**Band gap on the k-point mesh and net spin moment per atom for a set of crystals that contain oxygen**

Below are the band gap on the k-point mesh and net spin moment per atom for 10 crystals that contain oxygen, calculated with r2SCAN as implemented in VASP 6.6.1. Before these calculations, all structures had been relaxed with PBE+U. A gap below 0.1 eV counts as zero. The mean atomic mass column comes straight from the chemical formula rather than from the calculations.

```
crystal,gap on the k-point mesh (eV),mean atomic mass (u),net moment per atom (μB)
Rb2VGe3O9 (P6_3/m),0.61,38.9,0.000
Sr2MnO3 (C2/c),2.09,46.4,0.000
VReO3F2 (Cmcm),0.00,46.2,0.447
MnZn3Cr8O16 (C222),2.08,33.0,0.179
CrCo2O5 (Cmcm),0.00,31.2,0.250
SrCr4CdO8 (Immm),0.00,38.3,0.857
Co5HgO8 (F-43m),0.99,44.5,0.214
NiCu3O3 (R-3c),0.00,42.5,0.426
Ni3As2O8 (Cmce),2.27,34.9,0.000
Mn2Al4O9 (Pbam),0.65,24.1,0.533
```

For the 3 crystals that contain manganese, the mean band gap on the k-point mesh is 1.61 eV. The rest of the table averages 0.55 eV. On the whole, a larger band gap on the k-point mesh goes along with a smaller net spin moment per atom in this set. This does not hold for Mn2Al4O9 and CrCo2O5: the band gap on the k-point mesh of Mn2Al4O9 is larger (0.65 eV compared with 0.00 eV), but its net spin moment per atom is larger, 0.533 μB against 0.250 μB.